# Elastic constant C44 and Poisson's ratio across crystals of four elements

For 12 crystals of four elements, elastic constant C44 and Poisson's ratio were calculated with SevenNet-l3i5, using SevenNet. The results are tabulated below.

| crystal | C44 (GPa) | Poisson's ratio |
|---|---|---|
| Ba2HfPbO6 (I4/m) | 7 | 0.40 |
| Ba2TaAlO6 (P4/mmm) | 112 | 0.23 |
| Mg6Te4SeS (P3) | 13 | 0.32 |
| Al2GaInO6 (P-3m1) | 110 | 0.30 |
| MgHg3Se2S2 (R3m) | 12 | 0.36 |
| KCeRu2O6 (P4/mmm) | 40 | 0.38 |
| CaHf2SnO6 (P4/mmm) | 59 | 0.29 |
| Ta3Mo3C2N (P3) | 97 | 0.35 |
| TiAl2Mo3C2 (P3m1) | 66 | 0.32 |
| BaSrNb2O6 (P4/mmm) | 53 | 0.31 |
| MgAl4CdO8 (F-43m) | 109 | 0.32 |
| ScInCu2O4 (P-3m1) | 20 | 0.36 |

The highest elastic constant C44 in the table belongs to Ba2TaAlO6 (112 GPa), the lowest to Ba2HfPbO6 (7 GPa). As a rule, the elastic constant C44 is lower in crystals whose Poisson's ratio is higher. An exception: Ta3Mo3C2N has a higher Poisson's ratio than BaSrNb2O6 (0.35, 0.31), while its elastic constant C44 of 97 GPa is higher than the 53 GPa of BaSrNb2O6. MgAl4CdO8 is also an exception: it has the higher Poisson's ratio (0.32 against 0.29 for CaHf2SnO6), yet its elastic constant C44 is higher, at 109 GPa against 59 GPa. Averaged over the 4 crystals that contain aluminium, elastic constant C44 is 99 GPa. Over the remaining crystals it is 38 GPa. Not all of these crystals are known to be makeable. Some are purely hypothetical, and these calculations cannot tell which can be made.